Distance to the site's neighbours and maximum gap near the Fermi level of bismuth-doped crystals: calculated values

This table gathers distance to the site's neighbours and maximum gap near the Fermi level for 14 bismuth-doped crystals. All of them came from r2SCAN calculations run in the unnamed code.

| crystal | crystal structure | defect | mean distance to neighbours (Å) | max. gap near the Fermi level (eV) |
|---|---|---|---|---|
| Sr3GeO5 | P-43m | Bi-doped, cell of 36 atoms | 2.08 | 1.46 |
| Sn2O3 | – | Bi-doped, sheet, cell of 30 atoms | 2.35 | 2.39 |
| In2Si2O7 | C2/m | Bi-doped, cell of 33 atoms | 2.37 | 3.55 |
| BaScCuSe3 | Cmcm | Bi-doped, cell of 36 atoms | 2.60 | 0.57 |
| GaP | zinc blende | Bi-doped, cell of 32 atoms | 2.62 | 1.47 |
| Cs2TeCl6 | Fm-3m | Bi-doped, cell of 36 atoms | 2.64 | 2.73 |
| Cu2ZnSnS4 | I-4 | Bi-doped, cell of 32 atoms | 2.66 | 0.42 |
| HgZnTe2 | I-42d | Bi-doped, cell of 32 atoms | 2.76 | 0.31 |
| Sn4Se7S | – | Bi-doped, sheet, cell of 36 atoms | 3.00 | 0.29 |
| Sb2Te3 | – | Bi-doped, sheet, cell of 35 atoms | 3.00 | 0.84 |
| Mg2Cd2Te3Se | C2 | Bi-doped, cell of 32 atoms | 3.10 | 0.68 |
| GeSb2Te4 | – | Bi-doped, sheet, cell of 28 atoms | 3.13 | 0.51 |
| Pb4TeSe3 | Cmmm | Bi-doped, cell of 32 atoms | 3.17 | 0.32 |
| Ca3SiO | Imma | Bi-doped, cell of 40 atoms | 3.42 | 0.30 |

The maximum gap near the Fermi level ranged from 0.29 eV for Bi-doped Sn4Se7S to 3.55 eV for Bi-doped In2Si2O7. Broadly, the crystals with the larger distances to the site's neighbours were those with the smaller maximum gaps near the Fermi level.

A counterexample came from Bi-doped Cs2TeCl6 and Bi-doped Sr3GeO5: with 2.64 Å the distance to the site's neighbours of Bi-doped Cs2TeCl6 was larger than the 2.08 Å of Bi-doped Sr3GeO5, but its maximum gap near the Fermi level of 2.73 eV was larger than 1.46 eV. The comparison of Bi-doped Mg2Cd2Te3Se with Bi-doped Cu2ZnSnS4 turned up a further case. The distance to the site's neighbours of Bi-doped Mg2Cd2Te3Se was larger (3.10 Å versus 2.66 Å), and yet the maximum gap near the Fermi level of Bi-doped Mg2Cd2Te3Se was larger (0.68 eV versus 0.42 eV). Although the distance to the site's neighbours of Bi-doped BaScCuSe3 (2.60 Å) was close to that of Bi-doped Cs2TeCl6 (2.64 Å), their maximum gaps near the Fermi level differed markedly, at 0.57 eV and 2.73 eV. Averaged over the 4 crystals that contain oxygen, the maximum gap near the Fermi level came to 1.93 eV. For the others it was 0.81 eV.